**Crystals of four elements compared by density and maximum zone-centre phonon frequency without LO shift**

The table lists density and maximum zone-centre phonon frequency without LO shift for 16 crystals of four elements, calculated with PET-OMat-S+D3(BJ) in UPET.

```
crystal     structure  density (g/cm³)  max. phonon at Γ, no LO shift (cm⁻¹)
Al3Sb3As5P       P3m1              4.4                                   442
Mg3Zn3Te5S       P3m1              4.5                                   374
ZrHfSe2S2          Pm              5.9                                   310
AlGaIn3Sb5         Cm              5.4                                   302
NaLaMg4Sb4       P2/m              4.4                                   264
CdCu2SnS4       I-42m              4.8                                   344
TaNb2VO10          Pm              5.0                                   973
ZnCd6Te6S          Cm              5.7                                   261
CdHgTeSe         Pmm2              6.7                                   172
CsKPb2Cl6      P4/mmm              3.7                                   255
YAl2InN4         Pmm2              5.9                                   679
GaSbTeSe2         R3m              6.3                                   215
WMoTe2S2        P-6m2              8.1                                   436
TaNb2BiO10        P-4              6.1                                   925
ZnCdBrN           R3m              6.8                                   326
AlGaInN3         C2/m              6.9                                   662
```

The maximum zone-centre phonon frequency without LO shift ranges from 172 cm⁻¹ for CdHgTeSe to 973 cm⁻¹ for TaNb2VO10. Here the density gives no clear indication of the maximum zone-centre phonon frequency without LO shift. ZnCdBrN and AlGaInN3 have nearly the same density (6.8 g/cm³ and 6.9 g/cm³) but clearly different maximum zone-centre phonon frequencies without LO shift (326 cm⁻¹ and 662 cm⁻¹).